Using CP2K 2026.2 with PBE+D3, we computed the shear modulus, elastic constant C11 and volume per atom of 9 crystals that contain bromine. The table summarizes the results.

```
crystal             shear modulus (GPa)  C11 (GPa)  volume per atom (Å³)
Rb2IBr (P4/mmm)                     6.9      30.33                 41.38
LiAgBrCl (P4/mmm)                  13.5      57.07                 21.26
Cs2IBr (P4/mmm)                     6.9      24.56                 47.32
CdHgBr4 (P-4m2)                     3.7      33.17                 33.65
Cs2AgSbBr6 (Fm-3m)                 11.5      44.33                 36.27
Cs2CaZnBr6 (Fm-3m)                 13.8      43.50                 34.04
CsRbBr2 (R-3m)                      5.5      17.05                 48.11
CuBr (zinc blende)                 11.5      61.93                 22.43
K2IBr (P4/mmm)                      6.5      36.84                 37.06
```

Broadly, a larger volume per atom goes with a lower elastic constant C11 in this set. Despite a volume per atom of 36.27 Å³, larger than the 33.65 Å³ of CdHgBr4, Cs2AgSbBr6 has an elastic constant C11 of 44.33 GPa, which is higher than the 33.17 GPa of CdHgBr4.